# Crystals of four elements: band gap and formation energy

6 crystals of four elements. Columns: band gap and formation energy. Values calculated with PBE+D3(BJ), run in Quantum ESPRESSO 7.5. Note on mean atomic mass: derived from the formula only.

| crystal | band gap (eV) | mean atomic mass (u) | formation energy (eV/atom) |
|---|---|---|---|
| Ba2H3NO6 (P-62m) | 2.788 | 32 | -1.62 |
| Cd3Cu2Sn3O8 (P4mm) | 0.000 | 59 | -0.83 |
| AlB7As2N6 (Pm) | 0.000 | 21 | -0.57 |
| ZnSnPbS4 (R3m) | 0.000 | 74 | -0.49 |
| AlInTeSe (Pm) | 0.631 | 87 | -0.41 |
| InCuP2Se6 (P-31c) | 0.152 | 71 | -0.19 |

In most rows a higher formation energy goes with a higher mean atomic mass. Counterexample: formation energy of AlB7As2N6 is higher than that of Ba2H3NO6 (-0.57 eV/atom, -1.62 eV/atom), yet the mean atomic mass of AlB7As2N6 is lower (21 u, 32 u). InCuP2Se6 has the highest formation energy in the table, -0.19 eV/atom. Ba2H3NO6 has the lowest, -1.62 eV/atom.